**A comparison of quasiparticle mass enhancement and maximum instantaneous d-shell moment across crystals that contain rhodium**

Using PBEsol+DMFT in w2dynamics 1.1.5 on the bands of Quantum ESPRESSO 7.5, I worked out the quasiparticle mass enhancement and maximum instantaneous d-shell moment for 8 crystals that contain rhodium, and these calculated values make up the table below. The crystal structures had already been relaxed with r2SCAN before these calculations were done. DMFT describes the paramagnet at 600 K. Unlike the other columns, the mean atomic mass comes straight from the formula rather than from the calculations.

| crystal | structure | mean atomic mass (u) | mass enhancement | max. instantaneous moment of a d shell (μB) |
|---|---|---|---|---|
| Ta2Al3Rh | P6_3/mmc | 90.96 | 1.03 | 1.16 |
| In2Rh | antifluorite | 110.85 | 1.06 | 1.11 |
| NbRh | P4/mmm | 97.91 | 1.13 | 1.73 |
| GaRh5P | P4/mmm | 87.89 | 1.16 | 1.25 |
| Pt3Rh | Cmmm | 172.04 | 1.10 | 1.30 |
| Rh2Ir | Immm | 132.68 | 1.12 | 1.30 |
| AuRh3 | Cmmm | 126.43 | 1.28 | 1.32 |
| Ni2Rh7 | P-31m | 93.08 | 1.42 | 1.31 |

On the whole, crystals with a larger maximum instantaneous d-shell moment also have a larger quasiparticle mass enhancement, although the pattern is not perfect. One exception concerns NbRh and Ni2Rh7. The maximum instantaneous d-shell moment is larger for NbRh (1.73 μB) than for Ni2Rh7 (1.31 μB), while the quasiparticle mass enhancement of NbRh, at 1.13, is smaller than that of Ni2Rh7, at 1.42. Pt3Rh and Ni2Rh7 have almost the same maximum instantaneous d-shell moment (1.30 μB and 1.31 μB), but their quasiparticle mass enhancement differs clearly, at 1.10 and 1.42. The quasiparticle mass enhancement ranges from 1.03 for Ta2Al3Rh up to 1.42 for Ni2Rh7.